## Table of density of states near the Fermi level and mean nearest-neighbour distance for films with (11-20) faces that contain silicon

This table gives density of states near the Fermi level and mean nearest-neighbour distance for 10 films with (11-20) faces that contain silicon. Calculations done in VASP at the PBEsol level.

| crystal | crystal structure | film | DOS within 0.2 eV of the Fermi level (states/eV per atom) | mean nearest-neighbour distance (Å) |
|---|---|---|---|---|
| NbSi3C4(11-20) | R3m | 7.8 Å | 0.21 | 1.8610 |
| Ga2CuSiN4(11-20) | P-6m2 | 6.4 Å | 0.32 | 1.8351 |
| WSiC2(11-20) | P3m1 | 9.3 Å | 0.35 | 1.8950 |
| TiNiSi4(11-20) | R-3m | 7.3 Å | 0.48 | 2.3225 |
| CaSi2(11-20) | R-3m | 9.5 Å | 0.49 | 2.5550 |
| SiSn(11-20) | NiAs type | 7.6 Å | 0.53 | 2.7393 |
| CoNi2Si6(11-20) | P-3m1 | 5.7 Å | 0.53 | 2.2978 |
| MnSiSb2(11-20) | P3m1 | 8.1 Å | 0.65 | 2.5395 |
| Ni2MoSi3(11-20) | R3m | 7.5 Å | 0.70 | 2.2950 |
| GdZnSi(11-20) | P-6m2 | 4.1 Å | 0.99 | 2.5869 |

The mean nearest-neighbour distance of SiSn(11-20) is the largest here, 2.7393 Å. That of Ga2CuSiN4(11-20) is the smallest, 1.8351 Å. Trend: larger mean nearest-neighbour distance, higher density of states near the Fermi level. It holds for most rows, not all. CaSi2(11-20) and Ni2MoSi3(11-20) go against this. Mean nearest-neighbour distance: 2.5550 Å for CaSi2(11-20), 2.2950 Å for Ni2MoSi3(11-20). Density of states near the Fermi level: 0.49 states/eV per atom for CaSi2(11-20), 0.70 states/eV per atom for Ni2MoSi3(11-20). So CaSi2(11-20) has the larger mean nearest-neighbour distance but the lower density of states near the Fermi level. Similar mean nearest-neighbour distance, different density of states near the Fermi level: CaSi2(11-20) (2.5550 Å, 0.49 states/eV per atom) and GdZnSi(11-20) (2.5869 Å, 0.99 states/eV per atom).